Calculated values of Debye temperature, elastic constant C12 and longitudinal speed of sound for 10 crystals that contain aluminium follow. Method: SevenNet-0. Program: SevenNet.

| crystal | structure | elastic Debye temperature (K) | C12 (GPa) | longitudinal speed of sound (km/s) |
|---|---|---|---|---|
| BaAl2AuGe | I4mm | 185 | 44 | 3.37 |
| Al7Sb2P5 | R3m | 355 | 52 | 5.97 |
| Al3GaIn2P5N | P31m | 349 | 64 | 5.68 |
| LuScAlInO6 | R3 | 465 | 104 | 6.04 |
| ScAl2InN4 | P-42m | 572 | 135 | 7.74 |
| AlCoNi | P3m1 | 428 | 137 | 5.93 |
| ScAlBi2O6 | P-6m2 | 333 | 142 | 5.42 |
| VMnAlCo | F-43m | 290 | 143 | 5.59 |
| AlPtMo6 | Pm-3 | 381 | 151 | 5.91 |
| NbMnAlCo | F-43m | 397 | 163 | 6.04 |

The elastic constant C12 and the Debye temperature show no clear relation in this table. Of the crystals, 3 contain cobalt. Their mean elastic constant C12 is 148 GPa, against 99 GPa for the rest. The elastic constant C12 is highest for NbMnAlCo and lowest for BaAl2AuGe, at 163 GPa and 44 GPa.